**Table of maximum shift of a host atom and outward shift of the neighbours for point defects in crystals that contain zirconium**

This entry collects maximum shift of a host atom and outward shift of the neighbours of 10 point defects in crystals that contain zirconium, each obtained with SevenNet-0 in SevenNet.

| crystal | crystal structure | defect | max. shift of a host atom (Å) | mean outward shift of neighbours (Å) |
|---|---|---|---|---|
| Sr2ZrHfO6 | Pmna | Hf-on-Zr antisite, cell of 40 atoms | 0.0 | -0.024 |
| ZrHfN2 | Pm | N vacancy (site 1 of 6), cell of 23 atoms | 0.1 | -0.012 |
| ZrHf3Nb2N6 | P3m1 | N vacancy (site 1 of 6), cell of 35 atoms | 0.1 | 0.011 |
| ZrTiN2 | P4/mmm | Zr-on-Ti antisite, +1.5% biaxial strain in the (001) plane, cell of 32 atoms | 0.1 | 0.058 |
| ScZrTaO6 | P4_2nm | Zr-on-Ta antisite, cell of 36 atoms | 0.1 | 0.099 |
| LiZrNbCu | Pmm2 | Zr-on-Li antisite (next to 2 Cu, 2 Li, 6 Nb and 1 Zr), cell of 32 atoms | 0.4 | 0.109 |
| ZrHfN2Cl2 | – | Hf vacancy, sheet, cell of 23 atoms | 0.2 | 0.157 |
| ZrHfGe2O8 | P422 | Zr-on-Ge antisite, cell of 24 atoms | 0.2 | 0.187 |
| ZrCoSb | half-Heusler | Sb-on-Co antisite, cell of 24 atoms | 0.3 | 0.220 |
| ZrHfO4 | I4_1/a | Hf vacancy, cell of 23 atoms | 0.4 | 0.226 |

In general, the maximum shift of a host atom is larger where the outward shift of the neighbours is larger. Compare the Zr-on-Ge antisite in ZrHfGe2O8 with the Zr-on-Li antisite in LiZrNbCu: the outward shift of the neighbours is 0.187 Å against 0.109 Å, while the maximum shift of a host atom is 0.2 Å against 0.4 Å, so the maximum shift of a host atom of the Zr-on-Ge antisite in ZrHfGe2O8 is smaller despite its larger outward shift of the neighbours.